## Table of lattice parameter c and Fermi velocity for crystals of space group P-3m1 that contain nitrogen

This table gives lattice parameter c and Fermi velocity for 9 crystals of space group P-3m1 that contain nitrogen. They were computed in GPAW 26.7.0 at the PBEsol level.

```
crystal,c (Å),mean Fermi velocity (×10⁵ m/s)
ZrTaN2,5.83,4.932
HfTaN2,5.82,4.929
ZrHfN2,5.64,4.509
HfWN2,5.85,4.184
HfTiN2,5.40,4.070
HfMoN2,5.77,3.884
TiTaN2,5.56,3.533
TaVN2,5.55,2.912
NbVN2,5.53,2.788
```

At 4.932 ×10⁵ m/s, the Fermi velocity of ZrTaN2 is the highest in the table. The lowest is that of NbVN2, at 2.788 ×10⁵ m/s. The Fermi velocity and the lattice parameter c tend to rise together: a higher Fermi velocity usually goes with a larger lattice parameter c. The tendency does not hold for HfTaN2 and HfWN2. Although the Fermi velocity of HfTaN2, 4.929 ×10⁵ m/s, is higher than that of HfWN2, 4.184 ×10⁵ m/s, its lattice parameter c of 5.82 Å is smaller than the 5.85 Å of HfWN2.